Minimum direct gap, density and mean nearest-neighbour distance for a set of crystals of space group P3m1 that contain sulfur

This entry covers 11 crystals of space group P3m1 that contain sulfur. Their minimum direct gap, density and mean nearest-neighbour distance were calculated with PBEsol+U, using VASP. Unlike the other columns, the mean atomic mass follows directly from the formula.

| crystal | mean atomic mass (u) | minimum direct gap (eV) | density (g/cm³) | mean nearest-neighbour distance (Å) |
|---|---|---|---|---|
| MgZn5S6 | 45 | 2.77 | 3.96 | 2.293 |
| Zn5CdS6 | 53 | 1.83 | 4.52 | 2.297 |
| Zn5HgS6 | 60 | 1.12 | 5.13 | 2.298 |
| Mg3Zn3SeS5 | 42 | 2.08 | 3.33 | 2.353 |
| ZnCdSeS | 72 | 0.67 | 5.16 | 2.430 |
| Mg2SeS | 40 | 2.52 | 2.73 | 2.487 |
| ZnCd3Se2S2 | 78 | 0.80 | 5.22 | 2.489 |
| MgPbS2 | 74 | 1.54 | 4.42 | 2.540 |
| Cd3SnSe2S2 | 85 | 0.86 | 4.98 | 2.602 |
| HgPbS2 | 118 | 0.84 | 6.62 | 2.612 |
| Pb2SeS | 131 | 1.05 | 6.59 | 2.912 |

In this table, the mean atomic mass tends to be higher where the mean nearest-neighbour distance is larger. Compare Mg2SeS with Zn5CdS6. The mean nearest-neighbour distance of Mg2SeS is larger, at 2.487 Å versus 2.297 Å. Its mean atomic mass, at 40 u versus 53 u, is lower all the same.

The mean nearest-neighbour distance hardly separates Mg2SeS (2.487 Å) from ZnCd3Se2S2 (2.489 Å). The mean atomic mass does, with 40 u against 78 u. Of all entries, Pb2SeS shows the largest mean nearest-neighbour distance (2.912 Å). The smallest mean nearest-neighbour distance belongs to MgZn5S6 (2.293 Å).